The table below lists the maximum atomic spin moment, density of states near the Fermi level and work function of 7 films with (11-20) faces. All values were calculated with LDA in SIESTA. The crystal structures used here had been relaxed beforehand with PBE.

```json
[
  {"crystal": "MnAlNi(11-20)", "crystal structure": "P6_3/mmc", "film": "6.2 Å", "max. spin moment of an atom (μB)": 3.388, "DOS within 0.2 eV of the Fermi level (states/eV per atom)": 1.0, "work function (eV)": 4.746},
  {"crystal": "FePd(11-20)", "crystal structure": "R-3m", "film": "5.4 Å", "max. spin moment of an atom (μB)": 3.145, "DOS within 0.2 eV of the Fermi level (states/eV per atom)": 0.9, "work function (eV)": 4.537},
  {"crystal": "FeNiPt(11-20)", "crystal structure": "P3m1", "film": "6.7 Å", "max. spin moment of an atom (μB)": 3.102, "DOS within 0.2 eV of the Fermi level (states/eV per atom)": 1.1, "work function (eV)": 4.606},
  {"crystal": "FeNi2(11-20)", "crystal structure": "–", "film": "8 Å, Fe at the surface", "max. spin moment of an atom (μB)": 3.061, "DOS within 0.2 eV of the Fermi level (states/eV per atom)": 1.4, "work function (eV)": 3.784},
  {"crystal": "Co2Pd(11-20)", "crystal structure": "CdI2 type", "film": "5.3 Å", "max. spin moment of an atom (μB)": 1.916, "DOS within 0.2 eV of the Fermi level (states/eV per atom)": 1.1, "work function (eV)": 4.555},
  {"crystal": "CoNi2(11-20)", "crystal structure": "–", "film": "8 Å, Co at the surface", "max. spin moment of an atom (μB)": 1.868, "DOS within 0.2 eV of the Fermi level (states/eV per atom)": 1.7, "work function (eV)": 4.321},
  {"crystal": "Ni2Cu(11-20)", "crystal structure": "CdI2 type", "film": "3.8 Å", "max. spin moment of an atom (μB)": 0.709, "DOS within 0.2 eV of the Fermi level (states/eV per atom)": 1.7, "work function (eV)": 4.389}
]
```

In most cases, a larger maximum atomic spin moment goes together with a lower density of states near the Fermi level. The trend does not hold for MnAlNi(11-20) and FePd(11-20). Although MnAlNi(11-20) has the larger maximum atomic spin moment of the two (3.388 μB against 3.145 μB), its density of states near the Fermi level is higher than that of FePd(11-20) (1.0 states/eV per atom against 0.9 states/eV per atom).